The following table gives the density and volume per atom of 8 crystals of space group I4/mmm. The values are results of PBE calculations carried out in VASP 6.6.1. Mean atomic masses were obtained from the formulae rather than computed.

| crystal | density (g/cm³) | mean atomic mass (u) | volume per atom (Å³) |
|---|---|---|---|
| MgCd3S4 | 5.033 | 61 | 20.20 |
| Ti2SnTe2 | 6.862 | 94 | 22.73 |
| Ga3In2 | 5.871 | 88 | 24.82 |
| K2BePd2 | 3.657 | 60 | 27.25 |
| Pb3TeSe2 | 7.846 | 151 | 32.00 |
| Bi2Te3 | 8.175 | 160 | 32.53 |
| Y2GeS | 3.324 | 71 | 35.28 |
| K2Ti | 1.769 | 42 | 39.45 |

Sorting the table by mean atomic mass shows the density increasing for the most part. An exception is Y2GeS: its mean atomic mass is higher than that of MgCd3S4 (71 u against 61 u), yet its density is lower (3.324 g/cm³ against 5.033 g/cm³). The lower density of Y2GeS compared with MgCd3S4, despite its heavier atoms, is explained by the volume per atom: 35.28 Å³ for Y2GeS against 20.20 Å³ for MgCd3S4. A mean density of 7.628 g/cm³ is found for the 3 crystals that contain tellurium, and of 3.931 g/cm³ for the rest. The highest density belongs to Bi2Te3 (8.175 g/cm³) and the lowest to K2Ti (1.769 g/cm³).